The work function and density of states near the Fermi level of films that contain niobium

Here I collect 7 films that contain niobium and give their work function and density of states near the Fermi level, each calculated with r2SCAN using VASP 6.6.1. The geometries were fixed in advance by a relaxation with PBEsol, and these calculations used them as they were.

| crystal | crystal structure | film | work function (eV) | DOS within 0.2 eV of the Fermi level (states/eV per atom) |
|---|---|---|---|---|
| TaNbN(11-20) | P3m1 | 4.6 Å | 3.48 | 0.659 |
| Ta2NbN3(010) | Amm2 | 8.8 Å | 4.43 | 0.482 |
| Ta2NbSi6(001) | C222 | 6.6 Å | 4.18 | 0.760 |
| Nb2WMo(010) | Cmmm | 6.8 Å | 4.74 | 0.997 |
| Ta5NbC6(100) | C2/m | 9.4 Å | 3.96 | 0.340 |
| NbIr(101) | – | 9 Å, Nb at the surface | 4.62 | 0.813 |
| HfNbC2(10-10) | R-3m | 3.7 Å | 3.15 | 0.279 |

A higher density of states near the Fermi level usually goes with a larger work function here. TaNbN(11-20) and Ta2NbN3(010) go against this: with 0.659 states/eV per atom against 0.482 states/eV per atom, TaNbN(11-20) has the higher density of states near the Fermi level, while its work function (3.48 eV) is smaller than that of Ta2NbN3(010) (4.43 eV). Of all the crystals here, Nb2WMo(010) has the largest work function (4.74 eV), while HfNbC2(10-10) has the smallest (3.15 eV).